# Table of formation energy and volume per atom for crystals that contain nickel

Using Quantum ESPRESSO 7.5 at the PBE level, the formation energy and volume per atom were obtained for 8 crystals that contain nickel. They are listed below.

```
crystal        structure  formation energy (eV/atom)  volume per atom (Å³)
BaNi2As2            C2/m                     -0.6443                  20.5
NiPtRu2Si4            Pm                     -0.6276                  13.7
Ni6Si5Ge            Pmm2                     -0.3878                  12.0
Ni3PtSi4              R3                     -0.3502                  12.4
AlFeNiRu           F-43m                     -0.3054                  12.7
In8NiAu             C222                     -0.0762                  24.4
Fe2Co6Ni6PdPt       I4mm                     -0.0235                  11.7
NiSi2             I4/mmm                      0.0103                  12.9
```

The highest formation energy belongs to NiSi2 (0.0103 eV/atom) and the lowest to BaNi2As2 (-0.6443 eV/atom). No consistent trend connects the formation energy with the volume per atom in the table. Densities from PBE are usually a little low, because the volumes it gives are slightly larger than measured.